This table holds calculated volume per atom and maximum atomic spin moment for 6 crystals that contain iron. The calculations used PBE and were run in VASP. Mean atomic mass comes from the chemical formula, not from the calculations.

```
crystal,mean atomic mass (u),volume per atom (Å³),max. spin moment of an atom (μB)
LaFe12B6 (R-3m),46,10.50,2.1
MnFeNi5Pd (Amm2),64,11.90,3.5
Ta3NbFe2C (Fd-3m),108,14.33,1.6
Zr2Hf2Cr3Fe5 (P6_3/mmc),81,14.50,1.9
LaGaFe3Ni2 (P6_3/mmc),71,14.83,2.3
Y9Fe10Si10 (Immm),57,16.72,2.1
```

The largest volume per atom is found for Y9Fe10Si10, with 16.72 Å³. The smallest is found for LaFe12B6, with 10.50 Å³. In this table the mean atomic mass and the volume per atom show no clear relation. PBE usually gives volumes slightly larger than measured, and so densities slightly too low.